### Films with (110) faces compared by electron affinity and band gap

I run LDA calculations in VASP for 8 films with (110) faces, and the table shows the resulting electron affinity and band gap. The structures come from an earlier relaxation with PBEsol, not with the method used here.

```
crystal       crystal structure    film  electron affinity (eV)  band gap (eV)
PtSnS4(110)                Imma   7.6 Å                     5.5          0.474
SiS2(110)                 I-42d  11.7 Å                     4.5          2.360
TiC(110)            zinc blende   6.7 Å                     3.7          0.300
GeSnO4(110)              I4_1md   9.2 Å                     6.7          1.685
ScN(110)              rock salt   9.5 Å                     3.4          0.273
Cs3I2Br(110)             P4/mmm   9.4 Å                     1.8          3.386
MgO(110)              rock salt  14.9 Å                     2.8          2.147
InN(110)            zinc blende  10.6 Å                     5.1          0.411
```

Cs3I2Br(110) has the largest band gap in the table, 3.386 eV, and ScN(110) the smallest, 0.273 eV. The band gap tells you little about the electron affinity here. The two show no clear link in this table.